# A table of change in volume per atom and distance to the site's neighbours for point defects in crystals that contain nitrogen

We report the change in volume per atom and distance to the site's neighbours of 7 point defects in crystals that contain nitrogen, calculated at the PET-OMat-S level with UPET.

| crystal | crystal structure | defect | change in volume (%) | mean distance to neighbours (Å) |
|---|---|---|---|---|
| ScGaN2 | R-3m | 12.5% Si | 15.61 | 2.54 |
| Zr3HfN4 | Cmmm | 6.25% P | 3.35 | 2.46 |
| Ge3N4 | I-43d | Hf-doped, cell of 28 atoms | 2.70 | 2.03 |
| MoN | P6_3/mmc | K-doped, cell of 32 atoms | 2.21 | 2.37 |
| Al3Ga2InN6 | Cm | 11.1% Ge | 0.40 | 1.92 |
| HfAlN | Pmn2_1 | 12.5% C | 0.17 | 2.03 |
| Ga5As2PN2 | Cm | 10% Si | -0.60 | 1.78 |

A larger change in volume per atom mostly goes with a larger distance to the site's neighbours, though not in every case. Compared with K-doped MoN, Hf-doped Ge3N4 has a larger change in volume per atom (2.70 % versus 2.21 %) and yet a smaller distance to the site's neighbours (2.03 Å versus 2.37 Å). We find the smallest change in volume per atom for Ga5As2PN2 with 10% Si, -0.60 %, and the largest for ScGaN2 with 12.5% Si, 15.61 %.